**Table of electron affinity, ionisation energy and minimum direct gap for films that contain gallium**

In the table, 15 films that contain gallium are given with their electron affinity, ionisation energy and minimum direct gap, which were obtained from PBE calculations in CP2K. All structures had been relaxed beforehand, with PBEsol.

| crystal | crystal structure | film | electron affinity (eV) | ionisation energy (eV) | minimum direct gap (eV) |
|---|---|---|---|---|---|
| GaIn3As2P2(010) | Cm | 4.2 Å | 3.7 | 5.3 | 1.9 |
| NbGaO4(010) | Cmmm | 13.4 Å | 5.4 | 7.3 | 1.9 |
| AlGa2N3(010) | Imm2 | 4.7 Å | 4.0 | 5.3 | 1.8 |
| GaIn4As4P(010) | Imm2 | 6.3 Å | 4.6 | 4.7 | 0.6 |
| ScAlGaN3(11-20) | P3m1 | 4.8 Å | 3.1 | 4.5 | 1.5 |
| GaInO3(0001) | R-3 | 18.8 Å | 4.6 | 6.3 | 1.7 |
| GaCl2(001) | Pnna | 9.5 Å | 3.1 | 6.9 | 3.8 |
| AlGaO3(001) | C2/m | 5.6 Å | 4.7 | 6.8 | 2.1 |
| Ga5Sb2As2P(11-20) | R3m | 6.2 Å | 4.7 | 4.9 | 0.3 |
| Ga4InSb5(11-20) | R3m | 8.8 Å | 3.9 | 4.5 | 1.0 |
| GaN(10-10) | – | 8 Å, Ga at the surface | 4.0 | 5.7 | 1.7 |
| Al4GaAs5(100) | I-4 | 18.0 Å | 4.3 | 5.0 | 0.7 |
| MgScGaO4(11-20) | R3m | 4.9 Å | 2.6 | 5.7 | 3.1 |
| Sc2AlGaN4(110) | P4/mmm | 4.3 Å | 3.2 | 3.7 | 0.5 |
| AlGaInN3(010) | Cm | 8.1 Å | 4.2 | 5.4 | 1.3 |

In general, the ionisation energy is higher where the minimum direct gap is larger. An exception is found for GaIn3As2P2(010) and GaInO3(0001): the minimum direct gap of GaIn3As2P2(010) is larger (1.9 eV against 1.7 eV), yet its ionisation energy is lower (5.3 eV against 6.3 eV). For ScAlGaN3(11-20) and Al4GaAs5(100), too, the tendency does not hold. The minimum direct gap of ScAlGaN3(11-20) is larger (1.5 eV against 0.7 eV), but an ionisation energy of 4.5 eV is calculated for ScAlGaN3(11-20), which is lower than the 5.0 eV obtained for Al4GaAs5(100). A mean ionisation energy of 6.5 eV is found for the 4 crystals that contain oxygen, compared with 5.1 eV for the rest. Of all crystals in the table, Sc2AlGaN4(110) has the lowest ionisation energy (3.7 eV) and NbGaO4(010) the highest (7.3 eV).